This table lists the mean nearest-neighbour distance, density, effective hole mass and minimum direct gap of 10 crystals that contain selenium. All values were calculated with PBE+D3(BJ) in VASP.

```
crystal,structure,mean nearest-neighbour distance (Å),density (g/cm³),hole mass (mₑ),minimum direct gap (eV)
WMoTe2Se2,Imm2,2.593,8.69,1.283,0.9
ZrSn2Se5S,P3m1,2.683,5.62,0.552,0.8
HfSn3Se6S2,P3m1,2.668,6.04,0.536,0.9
Al4Se3S,Pm,2.400,3.29,0.463,1.2
ZrHf3Se2S6,Pm,2.556,6.07,0.398,0.7
Ga8SeS7,P3m1,2.358,4.09,0.387,1.5
Zr2Sn2SeS7,P3m1,2.580,4.41,0.304,1.0
YAgTeSe,R3m,2.892,6.56,0.239,1.7
Ga4Te2SeS,Cm,2.472,5.07,0.226,0.5
AlGa4In3Se8,P3m1,2.538,5.08,0.206,0.6
```

The highest density belongs to WMoTe2Se2 (8.69 g/cm³). The lowest density belongs to Al4Se3S (3.29 g/cm³). Crystals with a larger mean nearest-neighbour distance tend to have a higher density as well.

Compare ZrSn2Se5S with WMoTe2Se2. The mean nearest-neighbour distance is 2.683 Å for ZrSn2Se5S and 2.593 Å for WMoTe2Se2. By the tendency, you would expect the opposite of what we find: the density of ZrSn2Se5S is lower, 5.62 g/cm³ against 8.69 g/cm³. The 7 crystals that contain sulfur have a mean density of 4.94 g/cm³. For the others the mean is 6.78 g/cm³. Compare WMoTe2Se2 with Zr2Sn2SeS7. The mean nearest-neighbour distance is almost equal (2.593 Å and 2.580 Å). The density is not: 8.69 g/cm³ for WMoTe2Se2, 4.41 g/cm³ for Zr2Sn2SeS7.